### Elastic constant C12, elastic constant C13, volume per atom and maximum zone-centre phonon frequency without LO shift for a set of crystals of four elements

We used UPET with PET-OMat-S to calculate the elastic constant C12, elastic constant C13, volume per atom and maximum zone-centre phonon frequency without LO shift of 11 crystals of four elements. The table shows the values.

```
crystal      structure  C12 (GPa)  C13 (GPa)  volume per atom (Å³)  max. phonon at Γ, no LO shift (cm⁻¹)
Al4Ir2Ru2Mo       P3m1      147.1        131                17.103                                 333.0
La2Pt3Ru3B4     P6/mmm      136.5        153                14.200                                 617.7
TaNbSiC            R3m      130.0        162                14.267                                 648.1
CdMoSnO6          P312      122.3         59                13.308                                 691.6
Sc3Al2InN6        P31m      114.8        112                13.331                                 647.4
AlInCdO4           R3m      104.3        114                12.699                                 652.8
ZrHfNi2Sn2         R3m       69.3         77                19.088                                 224.1
Cu2GeAsP          P4mm       46.7         49                17.986                                 219.1
Y4CdAs4S           R3m       39.6         39                32.668                                 306.6
ZnCd5Te4Se2       P3m1       30.5         24                33.003                                 178.8
AlIn5Sb3As3       P3m1       28.7         25                31.914                                 327.8
```

The volume per atom tends to fall as the maximum zone-centre phonon frequency without LO shift rises. The tendency does not hold for Y4CdAs4S and Cu2GeAsP. Although the maximum zone-centre phonon frequency without LO shift of Y4CdAs4S is higher (306.6 cm⁻¹ against 219.1 cm⁻¹), its volume per atom is larger (32.668 Å³ against 17.986 Å³). For the 3 crystals that contain arsenic, the mean maximum zone-centre phonon frequency without LO shift is 284.5 cm⁻¹, against 499.2 cm⁻¹ for the rest.